We calculated the minimum optical phonon frequency, density, mean nearest-neighbour distance and maximum zone-centre phonon frequency without LO shift of 8 crystals that contain tantalum. The method was LDA, and the program was SIESTA 5.4.2.

| crystal | min. optical phonon at Γ (cm⁻¹) | density (g/cm³) | mean nearest-neighbour distance (Å) | max. phonon at Γ, no LO shift (cm⁻¹) |
|---|---|---|---|---|
| TaW (Cmmm) | 146.7 | 18.80 | 2.740 | 208 |
| LiTaO3 (R-3) | 120.8 | 7.35 | 1.939 | 798 |
| Sr2TaBiO6 (P4/mmm) | −231.9 | 7.41 | 2.209 | 809 |
| TaNbCo6 (P4/mmm) | 139.8 | 11.60 | 2.513 | 277 |
| TaCo2Cu (P4/mmm) | 154.3 | 13.03 | 2.492 | 288 |
| NaTaSe3 (R3c) | 37.3 | 6.32 | 2.504 | 287 |
| TaAsI (P-6m2) | 38.1 | 9.62 | 2.693 | 215 |
| TaAsBr (P-6m2) | 14.2 | 9.36 | 2.646 | 229 |

Of all crystals listed, TaW has the highest density (18.80 g/cm³). NaTaSe3 has the lowest density (6.32 g/cm³). The density generally increases with the minimum optical phonon frequency. This holds for most, though not necessarily all, of the crystals. LiTaO3 and TaAsBr run against this trend. LiTaO3 has the higher minimum optical phonon frequency (120.8 cm⁻¹ against 14.2 cm⁻¹). Yet its density is lower, at 7.35 g/cm³ against 9.36 g/cm³. Some phonon frequencies in the table may be negative. These are imaginary frequencies. Their presence means the structure cannot be stable in the form shown.